# Bulk modulus and shear modulus of crystals of space group P3m1

Using UPET with PET-OMat-S, we computed the bulk modulus and shear modulus of 12 crystals of space group P3m1. The table gives the values.

```
crystal      bulk modulus (GPa)  shear modulus (GPa)
Ti2Mo2CN3                 284.8               170.65
Zr4Nb2C3N3                244.7               149.66
FeNi2Ir3                  269.8               119.75
In6PN5                    102.5                42.22
Co5Ni2Pt3                 208.8                65.19
MgCd2Te2Se                 36.5                13.91
NiCuSnBi                   83.2                35.09
Mn3Co2PtSb3               114.3                42.70
EuSiN2                    113.6                67.34
AlGaFeF9                  107.8                53.34
TiVMoN3                   288.4               115.05
Si2Ge                      75.4                56.18
```

Ti2Mo2CN3 came out with the highest shear modulus, 170.65 GPa, while MgCd2Te2Se had the lowest shear modulus, 13.91 GPa. On the whole, the shear modulus tended to be higher where the bulk modulus was higher. The trend did not hold for In6PN5 and Si2Ge: In6PN5 had the higher bulk modulus (102.5 GPa, against 75.4 GPa for Si2Ge), but its shear modulus, 42.22 GPa, was lower than that of Si2Ge, 56.18 GPa. The mean shear modulus was 108.98 GPa among the 5 crystals that contain nitrogen and 55.17 GPa among the rest.